We calculated the net spin moments per atom of 10 crystals that contain vanadium with r2SCAN in VASP 6.6.1, and the results are listed below. All calculations start from crystal structures relaxed with PBE+U. The mean atomic mass is fixed by the formula, so it is not a calculated result like the rest.

```
crystal      structure  mean atomic mass (u)  net moment per atom (μB)
NaVHgO4           Cmcm                  48.4                      0.00
LiVPtO4           Imma                  45.3                      0.00
V2Cu2PtO7         Imma                  44.7                      0.00
Na2Ti2VO7       P2_1/m                  25.4                      0.08
V2InSe2O10          P1                  35.6                      0.20
VCdO3             Pnma                  42.3                      0.20
BaYV2O6            P-1                  42.4                      0.30
Rb2V2Al2O7          P1                  33.8                      0.31
K2NaV3F12         R-3m                  26.8                      0.33
Ba5V3Fe2O14      P-3m1                  49.0                      0.38
```

Knowing the net spin moment per atom of a crystal here tells you little about its mean atomic mass.